**Crystals that contain antimony: formation energy, mean nearest-neighbour distance and density from calculation**

Using UPET 0.3.1 at the PET-OMat-S level, the formation energy, mean nearest-neighbour distance and density were worked out for 12 crystals that contain antimony, as the table shows.

| crystal | structure | formation energy (eV/atom) | mean nearest-neighbour distance (Å) | density (g/cm³) |
|---|---|---|---|---|
| Al2Ga2Sb3As | R3m | -0.1930 | 2.6121 | 4.6 |
| Fe2SbBr | R-3m | 0.4279 | 2.6393 | 6.4 |
| BiSb3Te4Se2 | Cm | -0.2000 | 2.9759 | 6.1 |
| CaCoPdSb2 | I-4m2 | -0.4390 | 2.7639 | 6.8 |
| Al5In2Sb2As5 | R3m | -0.2969 | 2.5255 | 4.3 |
| Ta2AgSb3 | P-4m2 | 0.0720 | 2.8703 | 10.9 |
| GaInSbAs | Pmm2 | -0.1682 | 2.6263 | 5.3 |
| GaIn4Sb2P3 | Imm2 | -0.1559 | 2.6300 | 5.0 |
| Ga4Sb3P | Amm2 | -0.1607 | 2.5461 | 5.1 |
| InAu2Sb3 | P3m1 | 0.0115 | 2.7517 | 7.8 |
| Cu2SnSb | P-6m2 | -0.0032 | 2.6313 | 7.8 |
| Al2In2Sb3As | Imm2 | 0.0397 | 2.7760 | 5.8 |

Among these crystals, BiSb3Te4Se2 had the largest mean nearest-neighbour distance, at 2.9759 Å, and Al5In2Sb2As5 the smallest, at 2.5255 Å. Crystals with a higher density mostly had a larger mean nearest-neighbour distance as well. Not every pair followed this tendency. Cu2SnSb had the higher density (7.8 g/cm³ against 5.8 g/cm³ for Al2In2Sb3As), yet its mean nearest-neighbour distance was smaller: 2.6313 Å against 2.7760 Å.